The following table gives calculated Young's modulus and Grüneisen parameter for 16 crystals that contain aluminium. The calculations used PBEsol and were carried out with VASP 6.6.1. The mean atomic mass is determined by the formula and is therefore independent of the method used.

\begin{tabular}{lrrrr}
\hline
crystal & structure & Young's modulus (GPa) & Grüneisen parameter at 300 K & mean atomic mass (u) \\
\hline
GaAlN2 & R3m & 281.36 & 0.827 & 31 \\
Al3InP4 & I-42m & 107.53 & 0.434 & 40 \\
Al2InP2N & P3m1 & 117.05 & 0.589 & 41 \\
AlBSbP & P3m1 & 143.56 & 0.583 & 48 \\
NbAlFe2 & Heusler & 339.35 & 1.577 & 58 \\
Al4CoRu3 & Im-3m & 288.04 & 1.772 & 59 \\
Al8Ru3Os & Immm & 325.19 & 1.712 & 59 \\
AlIn3P4 & I-42m & 90.90 & 0.509 & 62 \\
LuAl3 & Cu3Au type & 164.76 & 1.611 & 64 \\
LiAl2Pt & Heusler & 175.96 & 1.781 & 64 \\
Ga3AlAs4 & P-4m2 & 105.61 & 0.706 & 67 \\
AlGa2SbAs2 & I-4m2 & 92.47 & 0.663 & 73 \\
AlGaRu2 & Heusler & 286.37 & 2.035 & 75 \\
Al2GaSb3 & P3m1 & 74.75 & 0.543 & 81 \\
AlIn3Sb4 & P-4m2 & 56.46 & 0.555 & 107 \\
Al3Pt5 & Cmmm & 221.78 & 2.567 & 132 \\
\hline
\end{tabular}

Values of the Grüneisen parameter lie between 0.434, for Al3InP4, and 2.567, for Al3Pt5. In general, a higher Young's modulus is accompanied by a larger Grüneisen parameter, with some exceptions.

The tendency does not hold for NbAlFe2 and Al3Pt5. Although the Young's modulus of NbAlFe2 is higher (339.35 GPa compared with 221.78 GPa), its Grüneisen parameter, 1.577, is smaller than that of Al3Pt5, 2.567. A second departure from the tendency appears in the comparison of Al3InP4 with AlIn3Sb4. Here Al3InP4 has the higher Young's modulus (107.53 GPa versus 56.46 GPa), whereas its Grüneisen parameter, 0.434, is smaller than the 0.555 computed for AlIn3Sb4. Although their Young's modulus is almost equal, 281.36 GPa for GaAlN2 and 286.37 GPa for AlGaRu2, the Grüneisen parameter differs markedly: 0.827 against 2.035. Averaged over the 3 crystals that contain ruthenium, the Grüneisen parameter is 1.840, while the remaining crystals average 0.996.

Not every crystal listed here has necessarily been made, and calculations of this kind cannot establish whether it can be. Some are known only on paper.